### Computed change in volume per atom and gap between filled and empty levels for point defects in crystals that contain nitrogen

The table below lists the change in volume per atom and gap between filled and empty levels of 6 point defects in crystals that contain nitrogen, all calculated with rVV10 in the unnamed code.

```
crystal  crystal structure                      defect  change in volume (%)  gap between filled and empty levels (eV)
HgCN2               P2_1/c                      25% Zn                -7.087                                      1.68
AgNO2                 Imm2  Si-doped, cell of 32 atoms                 3.037                                      0.00
AlB6N7                  R3   C-doped, cell of 56 atoms                 1.034                                      1.09
AlB5N6                  Cm  Se-doped, cell of 36 atoms                 3.888                                      0.84
BN                   P-6m2                     12.5% C                 1.765                                      0.23
PdN2O6              P2_1/c  Ge-doped, cell of 36 atoms                 4.324                                      0.20
```

As a rule, though not always, a crystal with a larger gap between filled and empty levels has a smaller change in volume per atom. Se-doped AlB5N6 and Si-doped AgNO2 go against this trend. Se-doped AlB5N6 has the larger gap between filled and empty levels of the two (0.84 eV against 0.00 eV), yet its change in volume per atom, 3.888 %, is larger than that of Si-doped AgNO2, 3.037 %. The largest change in volume per atom in the table belongs to Ge-doped PdN2O6 (4.324 %), the smallest to HgCN2 with 25% Zn (-7.087 %).